Results for crystals of three elements: band gap and effective hole mass

For 8 crystals of three elements, the table gives the band gap and effective hole mass as we calculate them with RPBE+D3, using GPAW. A relaxation with PBE+D3(BJ) provides the crystal structures for these calculations. We take the mean atomic mass from the formula, not from the calculations.

<table>
<tr><th>crystal</th><th>band gap (eV)</th><th>mean atomic mass (u)</th><th>hole mass (mₑ)</th></tr>
<tr><td>CuAuBr2 (P-4m2)</td><td>0.4</td><td>105.1</td><td>0.43</td></tr>
<tr><td>In4Se3S (Pmn2_1)</td><td>0.6</td><td>91.0</td><td>0.19</td></tr>
<tr><td>GaInSe2 (C2/m)</td><td>0.7</td><td>85.6</td><td>0.27</td></tr>
<tr><td>Ga8Se5S3 (P3m1)</td><td>1.2</td><td>65.6</td><td>0.31</td></tr>
<tr><td>Al8Se5S3 (P3m1)</td><td>1.3</td><td>44.2</td><td>0.52</td></tr>
<tr><td>Ga8SeS7 (P3m1)</td><td>1.6</td><td>53.8</td><td>0.41</td></tr>
<tr><td>AlGa5N6 (P-6m2)</td><td>1.6</td><td>38.3</td><td>1.75</td></tr>
<tr><td>SiPbCl6 (C2)</td><td>3.6</td><td>56.0</td><td>2.41</td></tr>
</table>

- In4Se3S gives the smallest effective hole mass we find in this table, 0.19 mₑ, while SiPbCl6 gives the largest effective hole mass, 2.41 mₑ.
- Crystals with a larger band gap mostly have a larger effective hole mass as well.
- GaInSe2 and CuAuBr2 go against this tendency: GaInSe2 has the larger band gap (0.7 eV against 0.4 eV), yet its effective hole mass is smaller, 0.27 mₑ against 0.43 mₑ.
- We split the table into the 5 crystals that contain selenium and the others. The mean effective hole mass is 0.34 mₑ for the first group and 1.53 mₑ for the second.